### Crystals of three elements: density and volume per atom

This page gathers density and volume per atom for 13 crystals of three elements. None of these numbers are measured. They come from SevenNet-0 calculations run in SevenNet. The mean atomic mass does not come out of the calculations but follows from the chemical formula.

```
crystal            density (g/cm³)  mean atomic mass (u)  volume per atom (Å³)
KMnP (P4/nmm)                  2.7                    42                  25.6
AgAu2N (P4/mmm)               10.8                   129                  19.9
NbAlRu2 (Heusler)              9.0                    81                  14.9
Sr2RuO4 (I4/mmm)               5.7                    49                  14.1
Zr2CN (R-3m)                   6.8                    52                  12.7
Zr4CN3 (R-3m)                  7.0                    52                  12.5
MgZrO3 (Cm)                    4.4                    33                  12.5
Sc4InN5 (R-3m)                 5.2                    36                  11.7
ScAl3N4 (P3m1)                 3.3                    23                  11.5
Ta5NbC6 (C2/m)                13.1                    89                  11.3
TiBeCo2 (Heusler)              6.6                    44                  10.9
HfTiO4 (Pmmn)                  7.5                    48                  10.7
GaB4N5 (R3m)                   4.4                    18                   6.9
```

If you compare pairs of crystals, the one with the higher density mostly also has the higher mean atomic mass. Compare GaB4N5 with KMnP: GaB4N5 has a higher density (4.4 g/cm³ versus 2.7 g/cm³), and still its mean atomic mass of 18 u is lower than the 42 u of KMnP. Density is mean atomic mass over volume per atom, so heavier atoms can be outweighed by a larger volume. That is what happens for KMnP: its volume per atom is 25.6 Å³, against 6.9 Å³ for GaB4N5, and this makes it the less dense crystal. Among these crystals, Ta5NbC6 has the highest density (13.1 g/cm³) and KMnP the lowest (2.7 g/cm³).